The numbers below are calculated, not measured: formation energy, band gap, static permittivity and refractive index for 7 crystals that contain sulfur, obtained with r2SCAN+D3(BJ)-ATM in the unnamed code.

```
crystal    structure  formation energy (eV/atom)  band gap (eV)  static relative permittivity  long-wavelength refractive index
AlAgS2         I-42d                      -0.962          2.550                           7.5                              2.30
Zn3BeS4        P-43m                      -1.076          3.451                           8.2                              2.31
Zn3CdS4        P-43m                      -0.971          2.341                           8.6                              2.34
TaCu3S4        P-43m                      -0.757          2.087                           6.2                              2.44
AlGaCu2S4      I-42m                      -0.885          1.363                           8.8                              2.56
VCu3S4         P-43m                      -0.754          1.203                           7.3                              2.64
HfS2          P2_1/c                      -1.807          1.203                          20.1                              3.09
```

The refractive index ranges from 2.30 for AlAgS2 up to 3.09 for HfS2. As a rough rule, crystals with a larger band gap here tend to have a lower refractive index, though not in every case. Compare Zn3BeS4 with AlAgS2. Although Zn3BeS4 has the larger band gap, 3.451 eV against 2.550 eV, its refractive index of 2.31 is higher than that of AlAgS2, 2.30.